**Table of calculated shear modulus, minimum optical phonon frequency and formation energy for crystals of space group C2/m**

We calculated the shear modulus, minimum optical phonon frequency and formation energy of 13 crystals of space group C2/m using PBEsol as implemented in the unnamed code, and the results are collected in the following table.

```
crystal     shear modulus (GPa)  min. optical phonon at Γ (cm⁻¹)  formation energy (eV/atom)
VW2Si6                   173.54                            166.7                      −0.486
W3Si4Ge2                 182.45                            145.8                      −0.292
SrW2O6                    48.40                            110.8                      −2.433
Cr5W2                    131.71                            102.6                       0.101
TiMoN2                   219.55                             87.8                      −1.170
HfTi2Nb3N6               164.26                             83.4                      −1.543
La2SeNF                   30.32                             64.2                      −2.442
Cs2NaCuO2                  4.70                             52.0                      −1.031
CdSn5S6                   25.61                             35.5                      −0.472
Mg2Nb2O7                  33.12                             35.2                      −2.738
ZrIn2F6                    7.35                             34.0                      −2.795
Cs2CuAgO2                  5.87                             21.2                      −0.874
GaInS3                    20.04                            −86.2                      −0.534
```

A higher shear modulus is mostly found in crystals whose minimum optical phonon frequency is also higher. For Cs2NaCuO2 and GaInS3 the tendency does not hold. With 52.0 cm⁻¹, the minimum optical phonon frequency of Cs2NaCuO2 is higher than the −86.2 cm⁻¹ of GaInS3, yet its shear modulus, 4.70 GPa, is lower than 20.04 GPa. An additional exception appears for VW2Si6 and TiMoN2, where the higher minimum optical phonon frequency belongs to VW2Si6 (166.7 cm⁻¹, as opposed to 87.8 cm⁻¹) even though the shear modulus of VW2Si6 is lower (173.54 GPa compared with 219.55 GPa). The highest shear modulus in the table is found for TiMoN2, at 219.55 GPa, and the lowest for Cs2NaCuO2, at 4.70 GPa.

In the phonon frequencies listed in this table, negative values denote imaginary frequencies, which indicate that the structure is not stable in this form.